## A table of density of states near the Fermi level, Debye temperature and Fermi velocity for crystals that contain hafnium

Below are the density of states near the Fermi level, Debye temperature and Fermi velocity of 10 crystals that contain hafnium. Each value comes from a PBE calculation carried out in VASP.

| crystal | structure | DOS within 0.2 eV of the Fermi level (states/eV per atom) | elastic Debye temperature (K) | mean Fermi velocity (×10⁵ m/s) |
|---|---|---|---|---|
| HfCu | CsCl type | 1.508 | 191.12 | 2.5 |
| HfMn | CsCl type | 1.188 | 306.08 | 3.5 |
| HfAg3 | Cu3Au type | 1.167 | 185.53 | 3.4 |
| HfRh3 | Cu3Au type | 0.900 | 398.35 | 4.2 |
| HfIr3 | Cu3Au type | 0.711 | 370.38 | 4.8 |
| HfAlC2 | P4/mmm | 0.606 | 527.93 | 4.3 |
| HfWSiGe | Pmmm | 0.553 | 321.56 | 5.4 |
| HfGeN2 | P4/mmm | 0.355 | 423.43 | 7.0 |
| HfWC | P3m1 | 0.326 | 390.29 | 2.2 |
| HfNbC2 | P4/mmm | 0.303 | 636.92 | 7.0 |

Of the crystals in the table, HfNbC2 has the highest Debye temperature, at 636.92 K, while HfAg3 has the lowest, at 185.53 K. The density of states near the Fermi level and the Debye temperature largely run against each other: a higher density of states near the Fermi level usually comes with a lower Debye temperature. HfRh3 and HfWSiGe provide a counterexample. The density of states near the Fermi level of HfRh3 is higher (0.900 states/eV per atom against 0.553 states/eV per atom), but the Debye temperature of HfRh3 is higher (398.35 K against 321.56 K).